We calculate the Debye temperature and lattice parameter a of 7 crystals of space group P4mm that contain nitrogen with SevenNet-0, using SevenNet, and collect the values in the table below.

```
crystal    elastic Debye temperature (K)  a (Å)
HfW2MoN2                          340.01   3.13
ZrHfTi2N4                         577.24   3.12
HfVW2N2                           372.07   3.11
Nb2Cr2CN                          457.68   3.09
HfTi2MoN4                         482.03   3.08
HfTi3CN3                          661.16   3.08
HfV3CN3                           327.33   2.97
```

The table shows no clear relation between the Debye temperature and the lattice parameter a. The 3 crystals that contain carbon have a mean lattice parameter a of 3.05 Å, the others a mean of 3.11 Å.